We calculated the mean nearest-neighbour distance and minimum direct gap of 10 crystals that contain aluminium with r2SCAN, using VASP 6.6.1. The results are listed below.

```
crystal                mean nearest-neighbour distance (Å)  minimum direct gap (eV)
Al2B3N5 (R3m)                                        1.621                    4.413
Al2O3 (C2/m)                                         1.785                    5.875
Al3InO6 (R3)                                         1.893                    4.558
BaSr3Nb2Al2O12 (I4mm)                                2.094                    0.774
ScAl3N4 (Pm-3m)                                      2.095                    2.584
Al3BP4 (Amm2)                                        2.185                    1.291
AlAgS2 (R-3m)                                        2.369                    2.593
Al2Ga4As3P3 (Pm)                                     2.392                    1.675
Al3GaSe6 (Cm)                                        2.429                    1.469
AlGa2InAs4 (Pm)                                      2.475                    0.647
```

Of all entries, AlGa2InAs4 has the largest mean nearest-neighbour distance (2.475 Å) and Al2B3N5 the smallest mean nearest-neighbour distance (1.621 Å). The minimum direct gap and the mean nearest-neighbour distance tend to move in opposite directions: a larger minimum direct gap usually comes with a smaller mean nearest-neighbour distance. AlAgS2 and BaSr3Nb2Al2O12 run counter to this tendency. The minimum direct gap of AlAgS2 (2.593 eV) exceeds that of BaSr3Nb2Al2O12 (0.774 eV), whereas the mean nearest-neighbour distance of AlAgS2 (2.369 Å) is larger than that of BaSr3Nb2Al2O12 (2.094 Å).